Computed lattice parameter a and band gap for crystals of space group P6/mmm that contain oxygen

Calculated values of the lattice parameter a and band gap are reported for 7 crystals of space group P6/mmm that contain oxygen. Quantum ESPRESSO was used throughout, with PBE as the method.

| crystal | a (Å) | band gap (eV) |
|---|---|---|
| NaW3O9 | 7.4526 | 0.0 |
| Cs2Zn3N2O | 6.2613 | 0.0 |
| CsW3O9 | 7.4864 | 0.0 |
| NaSb3O9 | 7.5055 | 0.0 |
| In2O3 | 5.7568 | 0.2 |
| La2O3 | 6.3756 | 1.6 |
| KAs4IO6 | 5.3842 | 2.3 |

The largest lattice parameter a in the table is found for NaSb3O9 (7.5055 Å), and the smallest for KAs4IO6 (5.3842 Å). A tendency for the band gap to be smaller in crystals whose lattice parameter a is larger can be seen in the table. A deviation is observed for La2O3 compared with Cs2Zn3N2O. Its lattice parameter a is larger (6.3756 Å against 6.2613 Å), but its band gap (1.6 eV) is larger than that of Cs2Zn3N2O (0.0 eV).

The band gaps obtained with PBE are usually underestimated relative to measurement.